## Crystals of two elements: basal-plane product of resistivity and mean free path and c-axis Drude plasma energy

In this exercise we work with 7 crystals of two elements, whose basal-plane product of resistivity and mean free path and c-axis Drude plasma energy were computed at the PBE+D3(BJ) level in GPAW 26.7.0.

```
crystal  structure  basal-plane product of resistivity and mean free path (×10⁻¹⁶ Ω m²)  c-axis Drude plasma energy (eV)
NiS         P4/nmm                                                                 5.84                              2.4
HfTe2    CdI2 type                                                                25.28                              1.9
NbS2           R3m                                                                10.42                              1.9
LaI2        I4/mmm                                                                26.10                              0.8
NbS2     CdI2 type                                                                10.19                              3.0
FeS         P4/nmm                                                                13.01                              1.1
BiI2        I4/mmm                                                                15.77                              2.2
```

The c-axis Drude plasma energy ranges from 0.8 eV for LaI2 up to 3.0 eV for NbS2 (CdI2 type). If the rows are compared pairwise, the one with the higher c-axis Drude plasma energy usually has the smaller basal-plane product of resistivity and mean free path. Compare HfTe2 with FeS. With 1.9 eV against 1.1 eV, HfTe2 has the higher c-axis Drude plasma energy, and still its basal-plane product of resistivity and mean free path is larger: 25.28 ×10⁻¹⁶ Ω m² against 13.01 ×10⁻¹⁶ Ω m².